Worked example: formation energy, density and lattice parameter a of crystals of space group I4mm that contain rhodium

Here 6 crystals of space group I4mm that contain rhodium are compared by their formation energy, density and lattice parameter a, each value calculated with PBEsol as implemented in the unnamed plane-wave code.

```
crystal        formation energy (eV/atom)  density (g/cm³)  a (Å)
LaRhGe3                            -0.819              7.9   4.40
LaRhSi3                            -0.912              6.2   4.24
LaGa3Rh                            -0.715              7.8   4.29
SrRhGe3                            -0.633              6.9   4.43
Ti2Al2RhIrRu2                      -0.903              9.7   4.30
Sr3ZrRhO7                          -2.554              5.7   4.02
```

If the rows are compared pairwise, the one with the larger lattice parameter a usually also has the higher formation energy. Compare LaRhGe3 with LaGa3Rh. With 4.40 Å against 4.29 Å, LaRhGe3 has the larger lattice parameter a, and still its formation energy is lower: -0.819 eV/atom against -0.715 eV/atom. Reading down the column, SrRhGe3 has the largest lattice parameter a, 4.43 Å, and Sr3ZrRhO7 the smallest, 4.02 Å.